Numerical experiment: density and minimum direct gap of crystals that contain arsenic

The following table gives the density and minimum direct gap of 17 crystals that contain arsenic. The values are results of PBE calculations carried out in Quantum ESPRESSO.

| crystal | structure | density (g/cm³) | minimum direct gap (eV) |
|---|---|---|---|
| LaAsO3 | P2_1/m | 6.0 | 2.7 |
| PbAs2O6 | P-31m | 6.3 | 2.6 |
| VBi2AsO8 | I-4 | 7.1 | 2.5 |
| Li3As | Fm-3m | 2.8 | 2.3 |
| BAs | wurtzite | 5.1 | 2.1 |
| TiCoAs | half-Heusler | 6.8 | 2.0 |
| MgSiAs2 | Pna2_1 | 3.5 | 1.5 |
| Al2Ga2AsP3 | Amm2 | 3.5 | 1.4 |
| Ga8AsP7 | F-43m | 4.2 | 1.3 |
| La2AsN | P3m1 | 5.1 | 1.3 |
| Al3BAs4 | P-43m | 3.9 | 1.1 |
| Al3SbAs2 | I-4m2 | 3.8 | 1.1 |
| HgAs2O6 | P-31m | 6.8 | 1.0 |
| Al2GaAs3 | P3m1 | 4.1 | 0.9 |
| Al2GaSbAs2 | I-4m2 | 4.3 | 0.8 |
| CaZn2As2 | P-3m1 | 5.0 | 0.4 |
| CaCd2As2 | P-3m1 | 5.5 | 0.2 |

As far as this table goes, the minimum direct gap does not follow the density in any clear way. No crystal in the table exceeds VBi2AsO8 in density (7.1 g/cm³), and none falls below Li3As (2.8 g/cm³).